Using the unnamed code with r2SCAN+D3(BJ), I obtained maximum atomic spin moment and gap between filled and empty levels for 8 point defects in crystals that contain gallium. These are listed in the table. The geometries had been relaxed with r2SCAN before I ran these calculations.

\begin{tabular}{lrrrr}
\hline
crystal & crystal structure & defect & max. spin moment of an atom (μB) & gap between filled and empty levels (eV) \\
\hline
Sc3Al2GaN6 & R3 & N vacancy (site 2 of 4), cell of 23 atoms & 0.1 & 0.48 \\
Ga2InP3 & I-4m2 & In vacancy, cell of 29 atoms & 0.1 & 0.00 \\
AlGa7N8 & Cm & Si-doped, cell of 48 atoms & 0.2 & 0.42 \\
AlGa2N3 & Imm2 & Hg-doped, cell of 30 atoms & 0.2 & 0.00 \\
Ga3AsN2 & Cmc2\_1 & F interstitial, cell of 37 atoms & 0.2 & 0.58 \\
GaCuW2O8 & P2 & 3.12\% N & 0.3 & 0.00 \\
Mg3AlGaO6 & R3m & Ga vacancy, cell of 43 atoms & 0.6 & 0.00 \\
AlGa2InAs4 & P-4m2 & Ti-doped, cell of 32 atoms & 0.8 & 0.30 \\
\hline
\end{tabular}

Within this set, the gap between filled and empty levels does not follow the maximum atomic spin moment in any recognizable manner.